Calculations with LDA in VASP 6.6.1 yielded the minimum direct gaps of 14 crystals that contain antimony, which are listed below. Structural relaxation had been carried out beforehand using PBE. Unlike the other columns, the mean atomic mass is determined by the formula alone and is not a result of the calculations.

| crystal | structure | minimum direct gap (eV) | mean atomic mass (u) |
|---|---|---|---|
| Al2InSb3 | P3m1 | 0.3 | 89.01 |
| Cd2Sb2O7 | Fd-3m | 0.5 | 52.76 |
| Cs2LiSbBr6 | Amm2 | 0.5 | 87.39 |
| VFeSb | half-Heusler | 0.9 | 76.18 |
| K2TaSbO6 | P4/mmm | 1.0 | 47.69 |
| VPb2SbO6 | Amm2 | 1.5 | 68.31 |
| Ca2TaSbO6 | I4/m | 1.6 | 47.89 |
| K4VSbO6 | P3 | 1.7 | 35.42 |
| ScPb2SbO6 | Fm-3m | 2.5 | 67.71 |
| Ta2NbSbO10 | Amm2 | 2.7 | 52.61 |
| K4NbSbO6 | P3 | 2.7 | 38.92 |
| K4TaSbO6 | P3 | 3.0 | 46.26 |
| Li2TaSbO6 | R-3 | 3.2 | 41.26 |
| BaCaYSbO6 | F-43m | 3.3 | 48.41 |

As a rule, though not without exceptions, crystals whose mean atomic mass is higher have a smaller minimum direct gap. One departure from the trend involves BaCaYSbO6 and K4VSbO6: BaCaYSbO6 has the higher mean atomic mass of the two (48.41 u versus 35.42 u) but the larger minimum direct gap (3.3 eV versus 1.7 eV). The trend is also broken by ScPb2SbO6 relative to K2TaSbO6: despite a higher mean atomic mass (67.71 u versus 47.69 u), ScPb2SbO6 shows a minimum direct gap of 2.5 eV, which is larger than the 1.0 eV of K2TaSbO6. The largest minimum direct gap in the table is that of BaCaYSbO6, at 3.3 eV, whereas Al2InSb3, at 0.3 eV, has the smallest. The mean minimum direct gap is 2.2 eV for the 11 crystals that contain oxygen and 0.6 eV for the rest of the set. The minimum direct gap increases with each step down the group, as seen in the series K4VSbO6 1.7 eV, K4NbSbO6 2.7 eV, K4TaSbO6 3.0 eV.